The following table gathers 15 crystals of space group R-3m. For each of them, the maximum zone-centre phonon frequency without LO shift, elastic constant C12 and density were obtained by calculation with PET-OMAD-S in UPET. It should be kept in mind that such calculations say nothing about whether each of these crystals can actually be made. Some of them exist only on paper.

```
crystal,"max. phonon at Γ, no LO shift (cm⁻¹)",C12 (GPa),density (g/cm³)
K4CdAs2,259.17,8.45,2.654
RbLaSe2,139.78,23.17,4.785
Ca2PCl,275.07,24.74,2.483
Ca2AsCl,239.33,26.71,3.085
Ca4Cu2PbBi,182.82,28.51,5.764
Sr2BIN2,1705.29,33.24,4.165
Ca2NCl,424.86,34.26,2.921
ZnPbTe2,119.61,38.55,7.960
MgCdSe2,242.64,40.58,5.725
MgCN2,2123.90,47.14,2.463
Hf2AlC,602.85,62.35,10.091
Hf2AsC,521.90,94.04,11.894
YHfN2,557.64,95.88,9.758
ZrHf2TaN4,574.19,147.84,12.669
TaCu,207.10,181.28,13.535
```

As a broad tendency, the crystals with the higher elastic constant C12 are also those with the higher density, but the tendency admits exceptions. MgCN2 is an exception: its elastic constant C12 is higher than that of RbLaSe2 (47.14 GPa against 23.17 GPa), yet its density is lower, 2.463 g/cm³ against 4.785 g/cm³. The 4 crystals that contain hafnium have a mean elastic constant C12 of 100.03 GPa, the others one of 44.24 GPa. The series Ca2NCl 34.26 GPa, Ca2PCl 24.74 GPa, Ca2AsCl 26.71 GPa differs in one element only, which descends through one group of the periodic table. Along it the elastic constant C12 does not move steadily up or down. The highest elastic constant C12 in the table belongs to TaCu (181.28 GPa), the lowest to K4CdAs2 (8.45 GPa).